Table of surface energy and mean nearest-neighbour distance for a set of films with (001) faces

Listed below are the surface energy and mean nearest-neighbour distance of 19 films with (001) faces. All values are calculated, with SevenNet-l3i5 as the method and SevenNet as the program.

```
crystal	crystal structure	film	surface energy (J/m²)	mean nearest-neighbour distance (Å)
ZrTiO4(001)	I4_1/a	5.2 Å	0.710	1.90
Nb2CrCN2(001)	Immm	9.2 Å	1.857	2.07
Pt2Mo(001)	Immm	8.4 Å	2.004	2.72
NiO(001)	rock salt	12.6 Å	1.281	2.09
S(001)	Cmmm	7.7 Å	-0.249	2.24
GdN(001)	rock salt	15.0 Å	0.800	2.41
MnP(001)	Pnma	8.8 Å	1.751	2.25
TiCoSi(001)	Pnma	10.2 Å	2.281	2.37
CdAg2(001)	Immm	13.5 Å	0.827	2.92
HfO2(001)	rutile	4.8 Å	2.228	1.99
Fe2CoPt(001)	Cmcm	4.1 Å	1.437	2.37
NiP2(001)	C2/c	9.7 Å	1.002	2.17
Ni3Se4(001)	C2/m	5.3 Å	0.633	2.28
TaAsP(001)	P2/m	12.0 Å	1.951	2.50
AgP2(001)	P2_1/c	10.7 Å	0.650	2.27
W2MoSi6(001)	C222	19.8 Å	1.356	2.54
RhO2(001)	rutile	4.7 Å	1.568	1.88
Co(001)	fcc	5.2 Å	2.631	2.40
ZrO2(001)	P4_2/mnm	8.2 Å	1.704	2.03
```

Among all entries, the surface energy is highest for Co(001), with 2.631 J/m², and lowest for S(001), with -0.249 J/m². The values of mean nearest-neighbour distance and surface energy do not appear to be related in any systematic way here. Fe2CoPt(001) and Co(001) have nearly the same mean nearest-neighbour distance (2.37 Å and 2.40 Å) but clearly different values of surface energy (1.437 J/m² and 2.631 J/m²).